**Calculated change in volume per atom and distance to the site's neighbours for point defects in crystals that contain oxygen**

Listed below are 14 point defects in crystals that contain oxygen together with their change in volume per atom and distance to the site's neighbours, each obtained from a MACE-MPA-0 calculation in MACE.

```
crystal,crystal structure,defect,change in volume (%),mean distance to neighbours (Å)
BaBiO3,C2/m,8.33% N,-0.684,2.185
Na6MgO4,P6_3mc,"Cl-doped, cell of 44 atoms",4.843,2.585
SnSiO4,Cmmm,"Al-doped, cell of 48 atoms",-2.088,1.950
GeSn3O8,Cmmm,"Sb-doped, cell of 24 atoms",1.253,2.046
BaSrTi2O6,Amm2,16.7% F,1.304,2.153
SnO2,rutile,25% Au,0.594,2.103
Al3GaO6,R3,8.33% Sn,3.121,2.075
TiIrO4,P-42_1m,"In-doped, cell of 24 atoms",2.853,2.144
In2O3,R-3c,"As-doped, cell of 40 atoms",3.588,2.482
KLaTi2O6,Amm2,"Cl-doped, cell of 30 atoms",6.338,2.373
ZrO2,Pca2_1,25% Ca,5.555,2.387
HfO2,Pca2_1,6.25% Y,1.601,2.294
Sc6TeO12,R-3,"Ga-doped, cell of 38 atoms",-0.699,2.110
Mg2Zn3O5,R3m,16.7% Al,0.341,1.891
```

There is a general tendency for the distance to the site's neighbours to be larger where the change in volume per atom is larger, although the pattern is not strict. One departure from the trend involves Al3GaO6 with 8.33% Sn and BaBiO3 with 8.33% N. The change in volume per atom is 3.121 % for Al3GaO6 with 8.33% Sn and -0.684 % for BaBiO3 with 8.33% N, whereas the distance to the site's neighbours is 2.075 Å and 2.185 Å respectively, so the distance to the site's neighbours of Al3GaO6 with 8.33% Sn is smaller despite its larger change in volume per atom. In the same way, although the change in volume per atom of Sb-doped GeSn3O8 (1.253 %) is larger than that of Ga-doped Sc6TeO12 (-0.699 %), the distance to the site's neighbours of Sb-doped GeSn3O8 (2.046 Å) is smaller than that of Ga-doped Sc6TeO12 (2.110 Å). Of the crystals listed, Cl-doped KLaTi2O6 has the largest change in volume per atom, at 6.338 %, and Al-doped SnSiO4 the smallest change in volume per atom, at -2.088 %. If the table is divided according to whether the crystals contain tin, the 3 that do have a mean change in volume per atom of -0.080 % and the rest 2.560 %.